I calculated the band gaps of 6 crystals of space group P31c with HSE06@PBE, running GPAW, and set out the values in the table below. The crystal structures used here had previously been relaxed with PBEsol. The mean atomic mass is derived from the formula of each crystal and not from the calculations.

```
crystal	mean atomic mass (u)	band gap (eV)
KAlSiO4	22.59	6.32
Si3N4	20.04	6.13
Ge3N4	39.13	3.69
Sn3N4	58.88	1.44
Si3P4	29.74	1.35
Ge3P4	48.83	0.57
```

No crystal in the table exceeds KAlSiO4 in band gap (6.32 eV), and none falls below Ge3P4 (0.57 eV). A larger band gap goes, in most cases, with a lower mean atomic mass.

I note an exception in KAlSiO4 and Si3N4. Although KAlSiO4 has a larger band gap (6.32 eV) than Si3N4 (6.13 eV), its mean atomic mass of 22.59 u is higher than the 20.04 u found for Si3N4. In the series Si3N4 6.13 eV, Ge3N4 3.69 eV, Sn3N4 1.44 eV, where only one element changes, passing down a group of the periodic table, the band gap falls at each step.